Here 9 crystals of three elements are set out with their minimum direct gap, density and mean nearest-neighbour distance. None of these figures is measured: each was computed with PW91 in GPAW.

```
crystal   structure  minimum direct gap (eV)  density (g/cm³)  mean nearest-neighbour distance (Å)
Cs2SnBr6      Fm-3m                     1.44            4.055                                 2.95
Cs2PbCl6      Fm-3m                     1.44            3.620                                 2.85
ZrSiO4         Cmmm                     1.50            4.828                                 1.87
Mg2SeS        P-4m2                     2.76            2.665                                 2.51
AlGaS3           Cm                     1.21            3.266                                 2.32
Al2GaP3        Imm2                     1.96            2.857                                 2.38
AlCuS2        I-42d                     1.65            3.412                                 2.29
LiBC       P6_3/mmc                     1.37            2.133                                 1.85
LaLuF6         P2/m                     6.45            5.486                                 2.29
```

Looking down the minimum direct gap column, the values run from 1.21 eV for AlGaS3 up to 6.45 eV for LaLuF6. No clear tendency links the densities to the minimum direct gaps of these crystals.